**Crystals that contain nitrogen: volume per atom and density**

We calculated the volume per atom and density of 13 crystals that contain nitrogen. The method was PBE, and the program was VASP 6.6.1. Unlike the other columns, the mean atomic mass is not computed. It is fixed by the composition.

| crystal | volume per atom (Å³) | mean atomic mass (u) | density (g/cm³) |
|---|---|---|---|
| Si4N (P6/mmm) | 15.65 | 25.3 | 2.68 |
| Mg3TiN3 (P6_3/m) | 13.59 | 23.3 | 2.84 |
| AlN (Ibam) | 10.83 | 20.5 | 3.14 |
| Mg3Sn2N2 (C2/m) | 19.63 | 48.3 | 4.09 |
| Al2GaN3 (P3m1) | 11.03 | 27.6 | 4.16 |
| Al3InN4 (P3m1) | 11.90 | 31.5 | 4.39 |
| CaZr2N3 (Cmmm) | 14.28 | 44.1 | 5.13 |
| VN2 (I4/m) | 7.69 | 26.3 | 5.68 |
| ScSb2N3 (P6/mmm) | 15.26 | 55.1 | 5.99 |
| ZnSn2N3 (P6/mmm) | 14.62 | 57.5 | 6.53 |
| HfSi2N2 (P-3m1) | 13.03 | 52.5 | 6.70 |
| ZnSnN2 (R-3m) | 11.57 | 53.0 | 7.61 |
| ZrWN2 (R-3m) | 11.09 | 75.8 | 11.35 |

Of all crystals listed, ZrWN2 has the highest density (11.35 g/cm³). Si4N has the lowest density (2.68 g/cm³). The mean atomic mass generally increases with the density. This holds for most, though not necessarily all, of the crystals. VN2 and Mg3Sn2N2 run against this trend. VN2 has the higher density (5.68 g/cm³ against 4.09 g/cm³). Yet its mean atomic mass is lower, at 26.3 u against 48.3 u. Density is mean atomic mass divided by volume per atom. The atoms of Mg3Sn2N2 are heavier on average than those of VN2. The volume per atom, however, is 19.63 Å³ compared with 7.69 Å³. This is why Mg3Sn2N2 has the lower density. AlN and Si4N form another exception. The density of AlN (3.14 g/cm³) is higher than that of Si4N (2.68 g/cm³). The mean atomic mass of AlN (20.5 u) is, however, lower than that of Si4N (25.3 u). Si4N is less dense than AlN, although its atoms are heavier. The reason is the space each atom occupies. The volume per atom is 15.65 Å³ for Si4N and 10.83 Å³ for AlN. Since density is mean atomic mass over volume per atom, the larger volume of Si4N outweighs its heavier atoms.